Films with (10-10) faces: minimum direct gap, mean nearest-neighbour distance and electron affinity

The table lists minimum direct gap, mean nearest-neighbour distance and electron affinity for 18 films with (10-10) faces, calculated with PBE in Quantum ESPRESSO.

| crystal | crystal structure | film | minimum direct gap (eV) | mean nearest-neighbour distance (Å) | electron affinity (eV) |
|---|---|---|---|---|---|
| AlInSe3(10-10) | R32 | 7.8 Å | 1.029 | 2.458 | 4.7 |
| InAs(10-10) | wurtzite | 15.1 Å | 0.339 | 2.653 | 4.5 |
| BP(10-10) | wurtzite | 11.1 Å | 1.521 | 1.921 | 4.5 |
| Cd6Te5Se(10-10) | P31m | 20.8 Å | 0.961 | 2.782 | 4.3 |
| HgTe(10-10) | P3_121 | 14.9 Å | 0.849 | 2.749 | 4.3 |
| CuCl(10-10) | wurtzite | 16.6 Å | 0.911 | 2.292 | 4.2 |
| InP(10-10) | wurtzite | 10.9 Å | 0.969 | 2.540 | 4.2 |
| AlP(10-10) | wurtzite | 10.1 Å | 1.950 | 2.335 | 3.9 |
| MgS(10-10) | P6_3mc | 7.0 Å | 2.874 | 2.398 | 3.9 |
| CdS(10-10) | wurtzite | 3.6 Å | 1.950 | 2.478 | 3.8 |
| MgZnO2(10-10) | R-3m | 5.3 Å | 1.083 | 1.928 | 3.8 |
| CdTe(10-10) | wurtzite | 4.0 Å | 1.687 | 2.803 | 3.7 |
| Sc2GaN3(10-10) | P-3m1 | 8.2 Å | 0.949 | 2.033 | 3.4 |
| MgTe(10-10) | wurtzite | 12.0 Å | 2.428 | 2.762 | 3.4 |
| AlN(10-10) | wurtzite | 16.3 Å | 2.830 | 1.866 | 2.9 |
| CsTlI2(10-10) | P-3m1 | 18.0 Å | 2.942 | 3.577 | 2.7 |
| CsCdBr3(10-10) | P6_3/mmc | 6.8 Å | 3.193 | 2.982 | 2.6 |
| Na2LiF3(10-10) | P-3m1 | 11.0 Å | 5.136 | 2.050 | 1.6 |

Na2LiF3(10-10) has the largest minimum direct gap in the table, 5.136 eV, and InAs(10-10) the smallest, 0.339 eV. Crystals with a larger electron affinity mostly have a smaller minimum direct gap. Compare BP(10-10) and Sc2GaN3(10-10): the electron affinity is larger for BP(10-10) (4.5 eV, against 3.4 eV), but the minimum direct gap is larger (1.521 eV, against 0.949 eV). The 3 crystals that contain indium have a mean minimum direct gap of 0.779 eV, the others one of 2.084 eV.